## Density, formation energy and Young's modulus computed for crystals that contain nitrogen

Calculations with PET-OMat-S in UPET gave the density, formation energy and Young's modulus of the 14 crystals that contain nitrogen listed here. Unlike the other columns, the mean atomic mass was derived from the formula rather than calculated.

| crystal | structure | mean atomic mass (u) | density (g/cm³) | formation energy (eV/atom) | Young's modulus (GPa) |
|---|---|---|---|---|---|
| Mg2SiGeN4 | P2_1 | 25.7 | 3.72 | -0.926 | 238.4 |
| Al2Ga2P3N | I-42m | 37.5 | 3.48 | -0.514 | 142.0 |
| ZnInSiN3 | Cc | 41.7 | 5.68 | -0.512 | 215.8 |
| ZrCrN2 | P-3m1 | 42.8 | 6.54 | -0.894 | 306.5 |
| ScInN2 | P4/nmm | 46.9 | 6.34 | -0.825 | 269.9 |
| Zr3Ti5N4 | Amm2 | 47.4 | 5.68 | -1.303 | 239.8 |
| Nb4C4N | Cm | 48.2 | 6.58 | -0.240 | 361.5 |
| Zr2HfN4 | I-42d | 59.6 | 6.25 | -1.500 | 71.2 |
| Hf2TiNbN4 | Pmmm | 69.2 | 10.42 | -1.587 | 339.0 |
| ZrHfN2 | P4/nmm | 74.4 | 10.39 | -1.814 | 336.3 |
| Ta2NbN3 | P6_3/mmc | 82.8 | 12.52 | -0.956 | 455.0 |
| Bi3N5 | Imm2 | 87.1 | 9.30 | 1.269 | 74.7 |
| Ta2WN3 | P-6 | 98.0 | 14.36 | -0.818 | 405.7 |
| TaW5N6 | Pm | 98.7 | 15.64 | -0.380 | 387.6 |

The Young's modulus ranged from 71.2 GPa for Zr2HfN4 to 455.0 GPa for Ta2NbN3. A higher density mostly went together with a higher Young's modulus. An exception was Bi3N5: its density of 9.30 g/cm³ was higher than the 5.68 g/cm³ of Zr3Ti5N4, yet its Young's modulus, 74.7 GPa, was lower than that of Zr3Ti5N4, 239.8 GPa. Another exception was found for Zr2HfN4 and Mg2SiGeN4. Although Zr2HfN4 had the higher density, at 6.25 g/cm³ compared with 3.72 g/cm³ for Mg2SiGeN4, its Young's modulus (71.2 GPa) was lower than that of Mg2SiGeN4 (238.4 GPa).

The calculations did not settle whether each of these crystals can be made. Some of them exist only on paper.